We calculated formation energy, density of states near the Fermi level and c-axis product of resistivity and mean free path for 9 crystals that contain gold. All values come from r2SCAN calculations carried out in the unnamed code.

\begin{tabular}{lrrrr}
\hline
crystal & structure & formation energy (eV/atom) & DOS within 0.2 eV of the Fermi level (states/eV per atom) & c-axis product of resistivity and mean free path (×10⁻¹⁶ Ω m²) \\
\hline
CuAuSn & R-3m & 0.005 & 0.34 & 12.4 \\
CoAuSn2 & P-3m1 & -0.040 & 0.53 & 25.6 \\
In2Cu2Au & P3m1 & -0.113 & 0.25 & 15.8 \\
AuPd2Sn & P-6m2 & -0.205 & 0.30 & 14.3 \\
GaAuPd2Sn & P3m1 & -0.316 & 0.39 & 17.9 \\
InAuPdSn & P3m1 & -0.370 & 0.48 & 12.2 \\
BaAuSi2Ge & I4mm & -0.397 & 0.22 & 77.5 \\
ZrAu & P4/nmm & -0.608 & 0.50 & 17.6 \\
YAu2 & I4/mmm & -0.932 & 0.35 & 13.7 \\
\hline
\end{tabular}

No clear connection between density of states near the Fermi level and formation energy can be seen among these crystals. Among these crystals, CoAuSn2 has the highest density of states near the Fermi level, 0.53 states/eV per atom, and BaAuSi2Ge has the lowest, 0.22 states/eV per atom.